**Computed substitution energy and gap between filled and empty levels of tin-doped crystals that contain silicon**

Here I collect 9 tin-doped crystals that contain silicon and give their substitution energy and gap between filled and empty levels, each calculated with PBEsol using GPAW.

```
crystal  crystal structure                                                               defect  substitution energy (eV)  gap between filled and empty levels (eV)
SiGe                  Imm2                                           Sn-doped, cell of 30 atoms                       0.4                                     0.332
Si7Ge3                 R3m                                           Sn-doped, cell of 30 atoms                       0.4                                     0.325
HfPdSi                Pnma                                           Sn-doped, cell of 24 atoms                       1.4                                     0.000
Si3As4               P-43m                                           Sn-doped, cell of 28 atoms                       0.9                                     0.000
Si9Ge5                 R3m                                           Sn-doped, cell of 42 atoms                       0.5                                     0.131
ZrSiS               P4/nmm  Sn-doped, −2.4% biaxial strain in the (001) plane, cell of 24 atoms                       5.2                                     0.000
Si6Ge                   Cm                                           Sn-doped, cell of 28 atoms                       0.4                                     0.389
Si7Ge                   Pm                                           Sn-doped, cell of 32 atoms                       0.5                                     0.152
Si                 diamond                                           Sn-doped, cell of 54 atoms                       0.6                                     0.426
```

Averaged over the 5 crystals that contain germanium, the gap between filled and empty levels is 0.266 eV, compared with 0.106 eV for the remaining crystals. A larger gap between filled and empty levels usually goes with a lower substitution energy here. Compare Sn-doped Si with Sn-doped Si7Ge3. Although Sn-doped Si has the larger gap between filled and empty levels, 0.426 eV against 0.325 eV, its substitution energy of 0.6 eV is higher than that of Sn-doped Si7Ge3, 0.4 eV. I treat the defects as neutral and give their energies for exchange of atoms with the pure elements.